Calculated density and mean nearest-neighbour distance of crystals with the zinc-blende structure that contain tellurium

For 12 crystals with the zinc-blende structure that contain tellurium, the density and mean nearest-neighbour distance were determined by calculation. The method was r2SCAN and the code was GPAW. Unlike the other columns, the mean atomic mass is determined by the formula and not by calculation.

```
crystal,mean atomic mass (u),density (g/cm³),mean nearest-neighbour distance (Å)
CaTe,83.8,3.132,3.068
MgTe,76.0,3.731,2.800
GeTe,100.1,4.433,2.899
YTe,108.3,4.488,2.963
AsTe,101.3,4.734,2.847
BeTe,68.3,5.020,2.448
ZnTe,96.5,5.655,2.640
CdTe,120.0,5.701,2.832
PbTe,167.4,5.782,3.149
PdTe,117.0,7.257,2.591
RhTe,115.3,7.605,2.538
HgTe,164.1,7.670,2.847
```

A higher density is, for the most part, accompanied by a higher mean atomic mass. One exception is BeTe relative to GeTe. The density is 5.020 g/cm³ for BeTe and 4.433 g/cm³ for GeTe, but the mean atomic mass of BeTe, 68.3 u, is lower than the 100.1 u of GeTe. The atoms of GeTe take up more room than those of BeTe (37.503 Å³ against 22.594 Å³ per atom), and this accounts for its lower density in spite of their greater mass. The highest density in the table belongs to HgTe (7.670 g/cm³), and the lowest to CaTe (3.132 g/cm³).